### Calculated density, volume per atom and bulk modulus of crystals of space group P-1

The table below lists the density, volume per atom and bulk modulus of 11 crystals of space group P-1, all calculated with MACE-MPA-0 in MACE.

| crystal | density (g/cm³) | volume per atom (Å³) | bulk modulus (GPa) |
|---|---|---|---|
| TiSi2GeO8 | 4.668 | 9.03 | 240.60 |
| HfSi2GeO8 | 6.379 | 9.44 | 240.11 |
| ZrSi2GeO8 | 5.029 | 9.58 | 226.23 |
| HfSiGe2O8 | 6.699 | 9.91 | 216.71 |
| CoCuP4 | 4.703 | 14.50 | 119.79 |
| CoCuAs2P2 | 5.833 | 15.86 | 102.16 |
| NaLiCu2O4 | 4.141 | 11.08 | 68.73 |
| Y2Sc4As3Te3 | 5.478 | 24.38 | 68.13 |
| Li3InMo2As2O14 | 4.197 | 12.61 | 66.86 |
| ZnAgP2HO7 | 4.000 | 12.05 | 39.63 |
| Rb4GeO4 | 3.982 | 22.17 | 30.98 |

TiSi2GeO8 comes out with the highest bulk modulus in the table, 240.60 GPa, whilst Rb4GeO4 has the lowest bulk modulus, 30.98 GPa. In most cases a higher bulk modulus goes with a smaller volume per atom. CoCuAs2P2 goes against this. Its bulk modulus is higher than that of ZnAgP2HO7 (102.16 GPa against 39.63 GPa), yet its volume per atom is larger (15.86 Å³ against 12.05 Å³). If the table is split into the 4 crystals that contain silicon and the remainder, the mean bulk modulus is 230.91 GPa for the first group and 70.90 GPa for the second.